### Crystals of two elements and their calculated transverse speed of sound and volume per atom

This table reports calculated transverse speed of sound and volume per atom for 13 crystals of two elements. The calculations used GFN1-xTB in tblite. The mean atomic mass is not a result of the calculations but follows directly from the chemical formula.

| crystal | structure | transverse speed of sound (km/s) | volume per atom (Å³) | mean atomic mass (u) |
|---|---|---|---|---|
| GeC3 | P-4m2 | 6.200 | 8.622 | 27.2 |
| TiN | rock salt | 4.256 | 9.165 | 30.9 |
| Si9Ge5 | Cm | 3.603 | 22.810 | 44.0 |
| SiGe | Pm | 3.246 | 23.093 | 50.4 |
| Si3Sn | P3m1 | 2.943 | 24.109 | 50.7 |
| SiGe7 | P-43m | 2.702 | 24.030 | 67.1 |
| InP | wurtzite | 2.378 | 26.709 | 72.9 |
| SiSn | C2/m | 2.341 | 27.400 | 73.4 |
| Ge4Sn | I-4m2 | 2.314 | 25.806 | 81.8 |
| Ge4Sn | R3m | 2.263 | 25.850 | 81.8 |
| AgBr | zinc blende | 1.066 | 31.627 | 93.9 |
| TaW6 | C2/m | 2.903 | 16.592 | 183.4 |
| Ir7W | Fm-3m | 2.478 | 15.264 | 191.2 |

Among the entries, the highest transverse speed of sound belongs to GeC3, at 6.200 km/s, and the lowest to AgBr, at 1.066 km/s. In most cases, the transverse speed of sound is lower where the volume per atom is larger. The tendency does not hold for SiGe relative to Ir7W: with 23.093 Å³ against 15.264 Å³, SiGe has the larger volume per atom, but its transverse speed of sound of 3.246 km/s is higher than that of Ir7W, 2.478 km/s.